The following values of band gap, mean nearest-neighbour distance and energy above the bulk were calculated for 10 sheets that contain antimony with PBE+D3(BJ), using VASP.

| crystal | form | band gap (eV) | mean nearest-neighbour distance (Å) | energy above the bulk (J/m²) |
|---|---|---|---|---|
| Bi3SbTe3S3 | 2 layers | 0.5 | 2.8933 | 0.41 |
| ScBi2SbTe4Se2 | single layer | 0.9 | 2.8903 | 0.40 |
| NbSbTe4 | single layer | 0.0 | 2.8817 | 0.52 |
| Bi2Sb2TeSe4S | single layer | 0.8 | 2.8270 | 0.40 |
| Bi2Sb2TeSe3S2 | single layer | 0.6 | 2.8129 | 0.40 |
| AlSb | 2 layers | 0.0 | 2.7946 | 0.71 |
| TiZnSb2 | 3 layers | 0.0 | 2.6503 | 0.58 |
| Sb2As2Te3Se3 | single layer | 0.5 | 2.6270 | 0.63 |
| Al2SbAs | 2 layers | 0.0 | 2.6075 | 0.45 |
| VSbC2 | 2 layers | 0.2 | 1.9995 | 0.47 |

Crystals that contain selenium, 4 in number, average a band gap of 0.7 eV. The rest average 0.1 eV. In most cases, a higher energy above the bulk goes with a smaller band gap. The tendency does not hold for Sb2As2Te3Se3 and Al2SbAs. Although Sb2As2Te3Se3 has the higher energy above the bulk, 0.63 J/m² compared with 0.45 J/m², its band gap of 0.5 eV is larger than the 0.0 eV of Al2SbAs.